This table holds calculated defect formation energy and density of states near the Fermi level for 7 arsenic interstitials in crystals that contain arsenic. The method was PBEsol, and the program was Quantum ESPRESSO 7.5.

| crystal | crystal structure | defect | defect formation energy (eV) | DOS within 0.4 eV of the Fermi level (states/eV per atom) |
|---|---|---|---|---|
| Ga2InSb2As | P3m1 | As interstitial, cell of 25 atoms | 1.827 | 0.2 |
| TaSiAs | P4/nmm | As interstitial, cell of 25 atoms | 6.617 | 0.3 |
| ScAlInAs3 | P3m1 | As interstitial, cell of 25 atoms | 1.353 | 0.3 |
| In3As2N | P3m1 | As interstitial, cell of 25 atoms | 0.875 | 0.2 |
| AlGaAsN | P3m1 | As interstitial, cell of 37 atoms | 0.980 | 0.1 |
| InPd5As | P4/mmm | As interstitial, cell of 29 atoms | 1.926 | 0.4 |
| In2AsN | P-4m2 | As interstitial, cell of 33 atoms | 0.803 | 0.1 |

The defect formation energy spans from 0.803 eV for the As interstitial in In2AsN to 6.617 eV for the As interstitial in TaSiAs. A higher density of states near the Fermi level usually goes with a higher defect formation energy in this table.

Not all pairs follow the trend. The As interstitial in ScAlInAs3 has a higher density of states near the Fermi level than the As interstitial in Ga2InSb2As (0.3 states/eV per atom vs. 0.2 states/eV per atom). Its defect formation energy is lower, though: 1.353 eV vs. 1.827 eV. Group 1: the 3 crystals that contain nitrogen, mean defect formation energy 0.886 eV. Group 2: all others, mean defect formation energy 2.931 eV.

Neutral defects only. The reference for exchanged atoms is the pure elements.